The table below lists the work function and density of states near the Fermi level of 6 films with (11-20) faces, calculated with WC in Quantum ESPRESSO 7.5. Note the two steps: the structures were relaxed with r2SCAN, and the properties were calculated afterwards with a different method.

| crystal | crystal structure | film | work function (eV) | DOS within 0.2 eV of the Fermi level (states/eV per atom) |
|---|---|---|---|---|
| MgZr(11-20) | R-3m | 10.6 Å | 3.44 | 0.993 |
| ScTe(11-20) | NiAs type | 18.2 Å | 3.45 | 0.816 |
| NbS(11-20) | WC type | 8.2 Å | 4.08 | 0.841 |
| In3Pd2(11-20) | P-3m1 | 9.1 Å | 4.42 | 0.399 |
| SiGe2C(11-20) | P3m1 | 8.8 Å | 4.61 | 0.092 |
| MgGeSb2(11-20) | P3m1 | 6.6 Å | 4.87 | 0.790 |

The highest density of states near the Fermi level in the table belongs to MgZr(11-20) and the lowest density of states near the Fermi level to SiGe2C(11-20). If you compare the density of states near the Fermi level and the work function column, you will see that a higher density of states near the Fermi level mostly goes with a smaller work function. NbS(11-20) and ScTe(11-20) go against this tendency. The density of states near the Fermi level is 0.841 states/eV per atom for NbS(11-20) and 0.816 states/eV per atom for ScTe(11-20), so it is higher for NbS(11-20), but the work function of NbS(11-20) is larger: 4.08 eV compared with 3.45 eV.